Volume per atom and density computed for crystals that contain strontium

Listed below are 7 crystals that contain strontium with their volume per atom and density, as calculated with PET-OMat-S in UPET 0.3.1. The mean atomic mass came from the formula alone and needed no calculation. Whether every one of these crystals can be made was not shown by these calculations. Some of them exist only on paper.

| crystal | volume per atom (Å³) | mean atomic mass (u) | density (g/cm³) |
|---|---|---|---|
| SrCaTi2O6 (Pmm2) | 12.3 | 31.94 | 4.3 |
| Sr4InBi (P4mm) | 41.3 | 112.38 | 4.5 |
| SrZn2N2 (P2/m) | 15.3 | 49.28 | 5.3 |
| BaSrBi (Imm2) | 43.6 | 144.64 | 5.5 |
| Sr2ZrHfO6 (Pmm2) | 14.4 | 54.09 | 6.2 |
| Sr2FeBiO6 (Fm-3m) | 13.9 | 53.61 | 6.4 |
| SrZrNi10 (P6/mmm) | 13.5 | 63.81 | 7.9 |

The table showed a tendency for crystals of higher mean atomic mass to have a larger volume per atom. An exception was SrZrNi10: its mean atomic mass of 63.81 u was higher than the 49.28 u of SrZn2N2, yet its volume per atom, 13.5 Å³, was smaller than that of SrZn2N2, 15.3 Å³.